Crystals that contain sulfur: volume per atom, band gap and density

This table gives calculated volume per atom, band gap and density for 8 crystals that contain sulfur. The calculations used revPBE+D3(BJ) and were run in GPAW.

| crystal | structure | volume per atom (Å³) | band gap (eV) | density (g/cm³) |
|---|---|---|---|---|
| Zn4SeS3 | P-43m | 19.91 | 2.04 | 4.6 |
| Al4SeS3 | P3m1 | 21.54 | 1.17 | 2.7 |
| Al4Se3S | P3m1 | 22.97 | 1.13 | 3.4 |
| KLuS2 | R-3m | 23.96 | 2.31 | 4.8 |
| CdHgS2 | P-4m2 | 25.26 | 0.46 | 6.2 |
| Cd4SeS3 | P-43m | 25.49 | 1.10 | 5.1 |
| In2SeS | P-6m2 | 26.95 | 0.52 | 5.2 |
| Hg2SeS | P-4m2 | 27.44 | 0.00 | 7.7 |

There is a clear tendency here. Where the volume per atom is larger, the density is usually higher too. The tendency does not hold for Al4SeS3 and Zn4SeS3. With 21.54 Å³, Al4SeS3 has a larger volume per atom than Zn4SeS3 (19.91 Å³), while its density, 2.7 g/cm³, is lower than that of Zn4SeS3 (4.6 g/cm³). A quick rule: density equals the mean atomic mass divided by the volume per atom. Multiply by 1.6605 to go from u per Å³ to g/cm³. The highest density belongs to Hg2SeS (7.7 g/cm³), the lowest density to Al4SeS3 (2.7 g/cm³).